Calculated densities of states near the Fermi level of crystals that contain selenium

The table lists the densities of states near the Fermi level of 11 crystals that contain selenium, as calculated with SCAN in GPAW 26.7.0. The geometries used here had been relaxed with r2SCAN+D3(BJ). The mean atomic mass given in the table is derived from the formula, not from the calculations.

| crystal | mean atomic mass (u) | DOS within 0.2 eV of the Fermi level (states/eV per atom) |
|---|---|---|
| Ge3Se4S2 (P-3m1) | 66 | 0.15 |
| TiSe2 (CdI2 type) | 69 | 0.23 |
| TaNbSeS3 (P3m1) | 75 | 0.83 |
| NbAlTe2Se2 (P-6m2) | 89 | 1.07 |
| TaWSeS3 (P3m1) | 90 | 0.41 |
| ScNbTe2Se2 (P-6m2) | 92 | 0.96 |
| NbGaTe2Se2 (P-6m2) | 96 | 1.09 |
| HfWSe2S2 (P3m1) | 97 | 0.11 |
| NbInTe2Se2 (P-6m2) | 103 | 1.15 |
| HfWTe2Se2 (P-6m2) | 129 | 0.30 |
| PtTeSe (P3m1) | 134 | 0.28 |

The density of states near the Fermi level and the mean atomic mass do not appear to be related in any clear way here.